Formation energy, volume per atom and net spin moment per atom of crystals of four elements

This table covers 8 crystals of four elements. The columns give formation energy, volume per atom and net spin moment per atom, calculated with PBE+U in VASP 6.6.1.

```
crystal      structure  formation energy (eV/atom)  volume per atom (Å³)  net moment per atom (μB)
K2ZrCo3F12        R-3m                      −2.990                  17.3                      0.17
Ba2Al2FeO6        C2/m                      −2.742                  15.1                      0.00
RbK3V2O6      P6_3/mcm                      −1.971                  14.6                      0.17
VMnAgO5         Pmn2_1                      −1.664                  14.0                      0.38
VCoSnO4           Imma                      −1.762                  12.5                      0.01
MgFeAs2O7           C2                      −1.995                  12.5                      0.36
NaYMn3O8          P3m1                      −2.188                  11.7                      0.69
Zn3Fe8CoO16      P-4m2                      −1.718                  11.1                      1.32
```

Where the volume per atom is larger, the net spin moment per atom is mostly smaller. K2ZrCo3F12 and VCoSnO4 break the trend. The volume per atom is larger for K2ZrCo3F12 (17.3 Å³) than for VCoSnO4 (12.5 Å³). The net spin moment per atom is larger for K2ZrCo3F12 (0.17 μB) than for VCoSnO4 (0.01 μB). The net spin moment per atom is largest for Zn3Fe8CoO16 (1.32 μB) and smallest for Ba2Al2FeO6 (0.00 μB).